## Formation energy, mean nearest-neighbour distance, maximum zone-centre phonon frequency without LO shift and minimum optical phonon frequency of crystals that contain antimony

Listed are 17 crystals that contain antimony. For each, formation energy, mean nearest-neighbour distance, maximum zone-centre phonon frequency without LO shift and minimum optical phonon frequency were calculated with PET-OMat-S, using UPET.

```
crystal,formation energy (eV/atom),mean nearest-neighbour distance (Å),"max. phonon at Γ, no LO shift (cm⁻¹)",min. optical phonon at Γ (cm⁻¹)
NaLaSbI (P4/mmm),-1.16,3.2591,118.7,36.2
NaPbSb (P4/nmm),-0.17,3.2029,141.7,35.7
Ni3Pt3Sb2 (P-4m2),-0.15,2.7299,192.9,39.8
Ga3In2Sb3As2 (Cm),-0.16,2.6292,226.3,37.8
Ga5SbAs4 (R3m),-0.27,2.5058,253.5,38.1
RuSbAs (Pmn2_1),-0.26,2.5396,265.6,95.0
Mg6PdSb (Amm2),-0.21,2.8922,276.9,45.1
GaIn3Sb2AsP (Pm),-0.17,2.6000,299.8,37.9
CuSbS2 (P3m1),-0.03,2.3814,306.9,21.4
AlGa2InSb4 (Pmm2),-0.12,2.7167,310.7,39.6
Ga6Sb3As2P (P3m1),-0.20,2.5345,331.2,31.6
Al3SbAs2 (Imm2),-0.35,2.5155,342.9,75.1
Ga4SbAsP2 (R3m),-0.28,2.4377,345.8,42.0
Al3Ga2SbAs4 (I-4m2),-0.34,2.5141,366.1,55.5
GaBSbAs (Pmm2),0.18,2.3062,533.7,86.6
Ga2B3SbN6 (P3m1),-0.17,1.7130,1103.9,35.4
ZrSbH3 (Cmcm),-0.15,1.9896,1232.8,-39.6
```

The data show a general tendency for mean nearest-neighbour distance to fall as maximum zone-centre phonon frequency without LO shift rises. AlGa2InSb4 departs from the tendency relative to Ga5SbAs4: maximum zone-centre phonon frequency without LO shift 310.7 cm⁻¹ against 253.5 cm⁻¹, mean nearest-neighbour distance 2.7167 Å against 2.5058 Å. Its mean nearest-neighbour distance is thus larger although its maximum zone-centre phonon frequency without LO shift is higher. Of all entries, NaLaSbI has the largest mean nearest-neighbour distance, at 3.2591 Å, and Ga2B3SbN6 the smallest, at 1.7130 Å. Phonon frequencies below zero in the table are imaginary frequencies written with a minus sign. Their presence means the structure is not stable as given.